**Worked example: band gap, ionisation energy and electron affinity of films with (010) faces**

For 7 films with (010) faces, the band gap, ionisation energy and electron affinity are given in the following table. The values were obtained from calculations with optB88-vdW in CP2K. The structures were not relaxed in these calculations. They had already been relaxed with r2SCAN.

| crystal | crystal structure | film | band gap (eV) | ionisation energy (eV) | electron affinity (eV) |
|---|---|---|---|---|---|
| Zn3SeS2(010) | Imm2 | 17.3 Å | 1.83 | 6.0 | 4.121 |
| Ge2SiN4(010) | P2_1/m | 6.0 Å | 1.42 | 6.4 | 4.935 |
| Ga4InP5(010) | Cm | 7.8 Å | 1.31 | 5.6 | 4.244 |
| Al4GaAs5(010) | Cm | 8.0 Å | 1.28 | 5.5 | 4.215 |
| YScInN3(010) | Imm2 | 9.4 Å | 1.27 | 4.2 | 2.880 |
| AlGa3As2P2(010) | Cm | 9.8 Å | 0.98 | 5.4 | 4.432 |
| Sr3P4(010) | Fdd2 | 12.9 Å | 0.96 | 3.5 | 2.509 |

The band gap ranges from 0.96 eV for Sr3P4(010) to 1.83 eV for Zn3SeS2(010). When the crystals are compared in pairs, the one with the higher ionisation energy usually also has the larger band gap. The trend does not hold everywhere. Compared with Zn3SeS2(010), Ge2SiN4(010) has a higher ionisation energy (6.4 eV against 6.0 eV), but its band gap is smaller (1.42 eV against 1.83 eV).